We compute the minimum direct gaps of 7 crystals that contain gallium with HSE06, using PySCF, and collect the results in the table. The structures come from a prior relaxation with PBEsol. The mean atomic mass does not come from the calculations but follows from the formula.

| crystal | structure | mean atomic mass (u) | minimum direct gap (eV) |
|---|---|---|---|
| ScAlGaN3 | P3m1 | 30.6 | 3.24 |
| GaAlN2 | P3m1 | 31.2 | 4.13 |
| GaAlP2 | P-4m2 | 39.7 | 2.31 |
| AlGaInP3 | P3m1 | 50.7 | 1.91 |
| AlGaInAs3 | P3m1 | 72.7 | 0.83 |
| Al2GaInSb4 | P3m1 | 90.7 | 0.51 |
| AlGaInSb3 | P3m1 | 96.1 | 0.43 |

Crystals with a higher mean atomic mass mostly have a smaller minimum direct gap. An exception is GaAlN2, whose mean atomic mass of 31.2 u is higher than that of ScAlGaN3 (30.6 u), while its minimum direct gap, 4.13 eV, is larger than that of ScAlGaN3, 3.24 eV. The minimum direct gap ranges from 0.43 eV for AlGaInSb3 to 4.13 eV for GaAlN2.